Calculated volume per atom and density of crystals that contain hafnium

The volume per atom and density reported here for 10 crystals that contain hafnium are calculated values. They were obtained with GPAW, using PBE.

| crystal | volume per atom (Å³) | density (g/cm³) |
|---|---|---|
| Hf4AlGa (I422) | 20.23 | 11.1 |
| Hf4AlGa (P4/mcc) | 20.24 | 11.1 |
| HfV (CsCl type) | 18.46 | 10.3 |
| Zr3Hf4Mn (Pmm2) | 21.76 | 9.9 |
| HfTiC2 (P4/nmm) | 11.52 | 9.0 |
| HfNF (P-1) | 13.83 | 8.5 |
| HfNbO4 (Pc) | 11.04 | 8.4 |
| HfVO4 (P-4m2) | 10.47 | 7.8 |
| CaHfAl2O6 (Imm2) | 10.28 | 6.0 |
| Mg2ZrHfO6 (R3) | 11.82 | 5.8 |

Where the volume per atom is larger, the density is mostly higher too. One deviation from the trend is found when Zr3Hf4Mn is compared with Hf4AlGa (I422): with a larger volume per atom (21.76 Å³ against 20.23 Å³), Zr3Hf4Mn nevertheless has a density that is lower (9.9 g/cm³ against 11.1 g/cm³). The relation used is ρ = 1.6605 × m/V, where m is the mean atomic mass in u, V is the volume per atom in Å³, and ρ is the density in g/cm³. Averaged over the 4 crystals that contain oxygen, the density is 7.0 g/cm³. For the other crystals, the average is 10.0 g/cm³. Volumes calculated with PBE are generally slightly larger than measured ones, so that the densities are slightly underestimated.